Calculated band gaps of 10 crystals that contain barium are given below. Method: G0W0@PBE. Program: ABINIT. Before these calculations, all structures had been relaxed with PBEsol. The column of mean atomic mass follows directly from each formula.

| crystal | structure | band gap (eV) | mean atomic mass (u) |
|---|---|---|---|
| BaLiF3 | cubic perovskite | 9.9 | 40.25 |
| BaSrF4 | P4/mmm | 9.6 | 50.16 |
| BaNaF3 | cubic perovskite | 9.4 | 43.46 |
| BaS | rock salt | 3.5 | 84.70 |
| BaTiO3 | Pm | 3.3 | 46.64 |
| Ba3Te2Se | P-6m2 | 2.8 | 124.36 |
| BaTe | rock salt | 2.5 | 132.47 |
| Ba2SbI | P3m1 | 2.4 | 130.83 |
| BaMg2Sb2 | P-3m1 | 1.4 | 85.89 |
| BaTeSe | Fmmm | 1.2 | 114.63 |

As a tendency, mean atomic mass is lower in crystals whose band gap is larger. Compare BaTe and BaTeSe: band gap 2.5 eV against 1.2 eV, mean atomic mass 132.47 u against 114.63 u. Here the larger band gap comes with a mean atomic mass that is higher.

Band gap: maximum 9.9 eV (BaLiF3), minimum 1.2 eV (BaTeSe). The 3 crystals that contain fluorine have a mean band gap of 9.6 eV, the others one of 2.4 eV.